Calculated ionisation energy, band gap and electron affinity of sheets that contain selenium

Calculated values of ionisation energy, band gap and electron affinity are reported here for 7 sheets that contain selenium. They were obtained with GPAW at the PBEsol level. Structural relaxation had been carried out with PBE+D3(BJ) before the present calculations.

| crystal | form | ionisation energy (eV) | band gap (eV) | electron affinity (eV) |
|---|---|---|---|---|
| Sc2CdSe4 | parallel, Se over a deeper Se | 5.549 | 1.2 | 4.336 |
| ZrHf2Se6 | 3 layers | 5.448 | 0.2 | 5.288 |
| LiHf2CuSe5 | 2 layers | 4.600 | 0.2 | 4.353 |
| InSe | turned 180°, Se over In | 5.510 | 1.0 | 4.463 |
| Bi2TeSe2 | 2 layers | 5.353 | 0.7 | 4.662 |
| WMoSe2S2 | single layer | 5.512 | 1.7 | 3.789 |
| Al2SeS | single layer | 6.035 | 2.0 | 4.061 |

In most cases, a crystal whose ionisation energy is higher also has a band gap that is larger. The trend does not hold for Sc2CdSe4 and WMoSe2S2. The ionisation energy is higher for Sc2CdSe4 (5.549 eV) than for WMoSe2S2 (5.512 eV), but the band gap of Sc2CdSe4, 1.2 eV, is smaller than the 1.7 eV of WMoSe2S2. The ionisation energy ranges from 4.600 eV for LiHf2CuSe5 to 6.035 eV for Al2SeS.